# Survey of formation energy and mean nearest-neighbour distance in crystals of space group R3m

The table lists the formation energy and mean nearest-neighbour distance of 13 crystals of space group R3m, calculated with PET-OMat-S in UPET 0.3.1.

| crystal | formation energy (eV/atom) | mean nearest-neighbour distance (Å) |
|---|---|---|
| InB4PN4 | −0.23 | 1.682 |
| ZnAl3C3 | 0.15 | 2.000 |
| Y2Sc2GaN5 | −1.44 | 2.299 |
| AlIn4P4N | −0.10 | 2.423 |
| GaSbP2 | 0.00 | 2.457 |
| In5As2P2N | −0.06 | 2.485 |
| MnZn4Se5 | −0.65 | 2.490 |
| NaVS2 | −1.01 | 2.555 |
| Hg5Se2S3 | −0.15 | 2.627 |
| HgCdSe2 | −0.41 | 2.697 |
| Cd7Te5Se2 | −0.50 | 2.788 |
| GaAg3Au3Sb | 0.01 | 2.817 |
| Cd2Pb3SeS4 | −0.52 | 2.883 |

Of all entries, ZnAl3C3 has the highest formation energy, at 0.15 eV/atom. Y2Sc2GaN5 has the lowest, at −1.44 eV/atom. No clear relation between formation energy and mean nearest-neighbour distance is apparent in this table. The 4 crystals that contain phosphorus have a mean formation energy of −0.10 eV/atom, against −0.50 eV/atom for the others.